# How crystals that contain tungsten compare: density and volume per atom

This table covers 13 crystals that contain tungsten. Its columns show the density and volume per atom. Each value is the result of a calculation with revTPSS, done in VASP.

| crystal | structure | density (g/cm³) | volume per atom (Å³) |
|---|---|---|---|
| TaW3 | P2/m | 18.791 | 16.2 |
| NbW3 | P2/m | 16.536 | 16.2 |
| AgW | Pmma | 15.273 | 15.9 |
| PtW | Pmma | 21.049 | 14.9 |
| W2MoSi3Ge3 | I4mm | 10.047 | 14.1 |
| IrRu4W | Amm2 | 15.677 | 13.8 |
| WSi2 | I4/mmm | 9.962 | 13.3 |
| Sr2MgWO6 | Fm-3m | 6.367 | 12.5 |
| TiTa2WO8 | Pm | 8.713 | 11.5 |
| TaCo6W | Fm-3m | 13.138 | 11.3 |
| ZrWN2 | P-6m2 | 11.516 | 10.9 |
| TiV2WO8 | Pm | 6.033 | 10.6 |
| WMo7N8 | P3m1 | 9.993 | 10.0 |

The density ranges from 6.033 g/cm³ for TiV2WO8 up to 21.049 g/cm³ for PtW. In most cases, the crystal with the larger volume per atom also has the higher density. The tendency does not hold for WSi2 and TaCo6W. With 13.3 Å³ against 11.3 Å³, WSi2 has the larger volume per atom, but with 9.962 g/cm³ against 13.138 g/cm³, its density is lower. The same happens with Sr2MgWO6 and ZrWN2. Of the two, Sr2MgWO6 has the larger volume per atom (12.5 Å³ against 10.9 Å³). Its density, though, is lower: 6.367 g/cm³ against 11.516 g/cm³. Density follows from two numbers. One is the mean atomic mass, in u. The other is the volume per atom, in Å³. Divide the first by the second and multiply by 1.6605 to get g/cm³. Split the table in two. The 3 crystals that contain oxygen average 7.038 g/cm³ in density, the rest 14.198 g/cm³.